The following table contains calculated density of states near the Fermi level and work function for 10 films with (100) faces. The calculations were done with r2SCAN in the unnamed code. I took the geometries from a prior relaxation with PBEsol.

```
crystal         crystal structure                    film  DOS within 0.2 eV of the Fermi level (states/eV per atom)  work function (eV)
CoNiSi4(100)                 C2/m                  18.5 Å                                                        0.2                5.06
WMo3C4(100)                  Imm2                   5.8 Å                                                        0.5                4.37
SrNiAgAs2(100)              I-4m2                   6.4 Å                                                        0.5                3.80
SnSb(100)                   I-4m2                  14.9 Å                                                        0.5                4.25
FeCoNi(100)                  I4mm                   6.1 Å                                                        0.8                4.27
TaNb3V2C6(100)               C2/m                   4.6 Å                                                        0.6                4.18
CoNiCu(100)                  I4mm                   6.2 Å                                                        0.8                4.39
TaW(100)                        –  8 Å, Ta at the surface                                                        1.0                3.99
Fe2Ni(100)                   C2/m                   6.1 Å                                                        0.8                4.94
TiTaSi4(100)                 Amm2                   5.3 Å                                                        0.6                4.69
```

CoNiSi4(100) has the largest work function in the table, at 5.06 eV, while the smallest work function, 3.80 eV, belongs to SrNiAgAs2(100). The work function and the density of states near the Fermi level do not appear to be related in any clear way here.